Here we look at 6 crystals of two elements. Their net spin moment per atom, volume per atom and density were calculated in the unnamed code with r2SCAN+rVV10, and the table below shows the results. Only the mean atomic mass stands apart here, as it is obtained from the formula and not from the calculations.

```
crystal	mean atomic mass (u)	net moment per atom (μB)	volume per atom (Å³)	density (g/cm³)
MnB (I4_1/amd)	32.87	1.084	8.3	6.54
CoCl2 (R-3m)	43.28	1.000	20.5	3.50
CrI3 (R-3)	108.17	0.750	34.1	5.26
NiCl2 (R-3m)	43.20	0.667	19.7	3.65
MnO (R-3m)	35.47	0.000	10.6	5.54
CrN (I4/mmm)	33.00	0.000	8.9	6.17
```

The volume per atom ranges from 8.3 Å³ for MnB up to 34.1 Å³ for CrI3. Here the relation is strict: the order of the crystals by mean atomic mass is exactly their order by volume per atom.